# Formation energy and band gap of crystals that contain magnesium

For 10 crystals that contain magnesium, the formation energy and band gap were calculated with PBEsol using VASP and are given below.

| crystal | formation energy (eV/atom) | band gap (eV) |
|---|---|---|
| Mg3ZnSe2S2 (Cmm2) | -1.15 | 2.29 |
| LiMg14Sn (Amm2) | -0.05 | 0.00 |
| Mg5ZnO6 (P-3m1) | -2.58 | 3.43 |
| MgPb3O4 (P4/mmm) | -1.33 | 0.00 |
| MgCd2Cu3P4 (P-42m) | 0.01 | 0.00 |
| MgZn2 (P6_3/mmc) | -0.14 | 0.00 |
| Li4Mg4BiAs3 (P-43m) | -0.64 | 0.59 |
| MgAlPt2 (P2_1) | -0.86 | 0.00 |
| Mg3S2 (R32) | -0.68 | 0.00 |
| Mg2ScNbO6 (P4/mmm) | -2.52 | 1.07 |

As a rule, crystals whose formation energy is higher have a smaller band gap. One departure is seen for Li4Mg4BiAs3, whose formation energy of -0.64 eV/atom is higher than the -1.33 eV/atom of MgPb3O4, while its band gap of 0.59 eV is larger than the 0.00 eV of MgPb3O4. The formation energy ranges from -2.58 eV/atom for Mg5ZnO6 to 0.01 eV/atom for MgCd2Cu3P4.

The band gaps given by PBEsol tend to be smaller than measured ones.